For 10 crystals that contain lanthanum, the volume per atom and density given here were obtained from PBE calculations carried out with the unnamed code. The mean atomic mass listed in the table is not a result of the calculations but follows directly from the chemical formula.

<table>
<tr><th>crystal</th><th>structure</th><th>volume per atom (Å³)</th><th>density (g/cm³)</th><th>mean atomic mass (u)</th></tr>
<tr><td>Sr3LaSi8</td><td>R32</td><td>23.280</td><td>3.7</td><td>52.2</td></tr>
<tr><td>La2TiCuS6</td><td>Fm-3m</td><td>20.617</td><td>4.7</td><td>58.2</td></tr>
<tr><td>K2La2ZrSn3O12</td><td>I4mm</td><td>13.967</td><td>5.9</td><td>49.8</td></tr>
<tr><td>LaAs</td><td>rock salt</td><td>29.712</td><td>6.0</td><td>106.9</td></tr>
<tr><td>La2ScTiO6</td><td>I4/m</td><td>12.900</td><td>6.0</td><td>46.7</td></tr>
<tr><td>LaMg2In9</td><td>P-3m1</td><td>26.393</td><td>6.4</td><td>101.7</td></tr>
<tr><td>LaInAs</td><td>I4_1md</td><td>28.248</td><td>6.4</td><td>109.6</td></tr>
<tr><td>La7Rh3</td><td>P6_3mc</td><td>29.626</td><td>7.2</td><td>128.1</td></tr>
<tr><td>SrLaPd4Ge4</td><td>P4/mmm</td><td>20.120</td><td>7.8</td><td>94.3</td></tr>
<tr><td>KLaTa2O6</td><td>P4/mmm</td><td>13.330</td><td>7.9</td><td>63.6</td></tr>
</table>

In general, a higher mean atomic mass goes along with a larger volume per atom in this set. SrLaPd4Ge4 and Sr3LaSi8 go against this: SrLaPd4Ge4 has the higher mean atomic mass of the two (94.3 u against 52.2 u), yet its volume per atom is smaller (20.120 Å³ against 23.280 Å³).

At one end of the range stands LaAs, whose volume per atom of 29.712 Å³ is the largest in the table, and at the other end La2ScTiO6, with 12.900 Å³. Averaged over the 3 entries that contain oxygen, the volume per atom is 13.399 Å³, compared with 25.428 Å³ for the rest.